# A comparison of minimum direct gap and effective hole mass across crystals that contain gallium

The following table gives calculated values of minimum direct gap and effective hole mass for 8 crystals that contain gallium. All values were obtained with PBE+D3 in GPAW 26.7.0. The structures used here are those obtained from a previous relaxation with PBEsol.

| crystal | minimum direct gap (eV) | hole mass (mₑ) |
|---|---|---|
| Ga2In2AsP3 (Pm) | 0.652 | 0.16 |
| Ga5AsP4 (Cm) | 1.622 | 0.20 |
| AlGaIn2As3P (Cm) | 0.552 | 0.11 |
| Al2Ga2AsP3 (Pm) | 1.472 | 0.30 |
| Al3Ga2As3P2 (Cm) | 1.776 | 0.23 |
| Al4Ga4AsP7 (P3m1) | 1.287 | 0.29 |
| AlGa2As2P (I-4m2) | 1.393 | 0.18 |
| AlGaIn2S6 (P-6m2) | 0.382 | 0.89 |

The table offers no clear connection between the effective hole mass of a crystal and its minimum direct gap. Of the crystals listed, AlGaIn2S6 has the largest effective hole mass, at 0.89 mₑ, and AlGaIn2As3P the smallest effective hole mass, at 0.11 mₑ.

Whether all of these crystals can actually be made is not something calculations of this kind reveal, and several exist only on paper.